### A table of substitution energy and distance to the site's neighbours for phosphorus-doped crystals

We report the substitution energy and distance to the site's neighbours of 9 phosphorus-doped crystals, calculated at the PBE level with GPAW.

| crystal | crystal structure | defect | substitution energy (eV) | mean distance to neighbours (Å) |
|---|---|---|---|---|
| Ta4SeS | – | P-doped, sheet, cell of 24 atoms | 0.213 | 2.594 |
| CdTe | zinc blende | P-doped, cell of 32 atoms | 1.457 | 2.529 |
| Si7Ge5 | P3m1 | P-doped, cell of 36 atoms | 0.447 | 2.405 |
| Si9Ge | R3m | P-doped, cell of 30 atoms | 0.347 | 2.360 |
| Si | diamond | P-doped, cell of 32 atoms | 0.231 | 2.354 |
| Zn2TeSe | P3m1 | P-doped, cell of 36 atoms | 1.592 | 2.345 |
| Zn2TeS | R3m | P-doped, cell of 28 atoms | 1.354 | 2.336 |
| SnGeSiC | R3m | P-doped, cell of 28 atoms | -1.032 | 2.265 |
| SiC | zinc blende | P-doped, cell of 32 atoms | 1.436 | 1.833 |

We find the lowest substitution energy for P-doped SnGeSiC, -1.032 eV, and the highest for P-doped Zn2TeSe, 1.592 eV. We see no systematic dependence of substitution energy on distance to the site's neighbours here. Nearly the same distance to the site's neighbours (2.354 Å, 2.345 Å) does not imply similar substitution energy, as P-doped Si (0.231 eV) and P-doped Zn2TeSe (1.592 eV) show. The 3 crystals that contain tellurium have a mean substitution energy of 1.468 eV, the others 0.274 eV.